## Computed elastic constant C13, shear modulus, elastic constant C44 and mean nearest-neighbour distance of crystals of two elements

We computed elastic constant C13, shear modulus, elastic constant C44 and mean nearest-neighbour distance with r2SCAN+D3(BJ) in GPAW for 8 crystals of two elements, and the table gives the results.

| crystal | structure | C13 (GPa) | shear modulus (GPa) | C44 (GPa) | mean nearest-neighbour distance (Å) |
|---|---|---|---|---|---|
| AlN | wurtzite | 109.8 | 132.70 | 123 | 1.89 |
| SiS2 | P4_2/nmc | 11.0 | 22.44 | 12 | 2.15 |
| GeS2 | P4_2/nmc | 13.2 | 18.93 | 12 | 2.24 |
| SiSe2 | I-42d | 28.3 | 18.50 | 34 | 2.29 |
| SnSe2 | R-3m | 10.5 | 18.47 | 7 | 2.71 |
| HgI | I4/mmm | 12.6 | 7.40 | 7 | 2.71 |
| HgCl | I4/mmm | 21.2 | 7.37 | 10 | 2.47 |
| HgBr | I4/mmm | 17.2 | 7.36 | 9 | 2.60 |

There is a clear tendency in the table for a higher elastic constant C44 to come with a higher elastic constant C13. The tendency does not hold for SiS2 compared with HgBr. Although the elastic constant C44 of SiS2 is higher, at 12 GPa against 9 GPa, its elastic constant C13 of 11.0 GPa is lower than the 17.2 GPa of HgBr.